Each of the 10 crystals of space group P1 in the table was calculated with r2SCAN in the unnamed plane-wave code, and the table gives the resulting density and formation energy.

```
crystal,density (g/cm³),formation energy (eV/atom)
Al2GaSbAsP,4.07,-0.4692
Al2Ga2SiGeO10,4.09,-2.5804
ZnAg2GeTe2Se2,5.77,-0.3016
Al3Ga2In3As2P6,4.08,-0.5175
AlGaIn2AsP3,4.35,-0.4679
Nb2PtIrW2Mo2,14.65,-0.1902
ZnCu2GeTe2Se2,5.77,-0.3223
TaV3O10,5.45,-2.5874
ZnAu2GeTe2Se2,7.12,-0.2207
PdPt3Te7Se,9.62,-0.2663
```

The formation energy ranges from -2.5874 eV/atom for TaV3O10 to -0.1902 eV/atom for Nb2PtIrW2Mo2. As a rule, though not without exceptions, the formation energy is higher for crystals whose density is higher. A departure from this pattern is seen for TaV3O10 and Al2GaSbAsP. Their densities are 5.45 g/cm³ and 4.07 g/cm³, so TaV3O10 has the higher density, but the formation energies are -2.5874 eV/atom and -0.4692 eV/atom, so the formation energy of TaV3O10 is lower. Of the crystals in the table, 4 contain selenium. Their mean formation energy is -0.2777 eV/atom, against -1.1354 eV/atom for the others. With densities of 4.07 g/cm³ and 4.09 g/cm³, Al2GaSbAsP and Al2Ga2SiGeO10 are almost alike in this respect, but the formation energy is -0.4692 eV/atom for Al2GaSbAsP and -2.5804 eV/atom for Al2Ga2SiGeO10.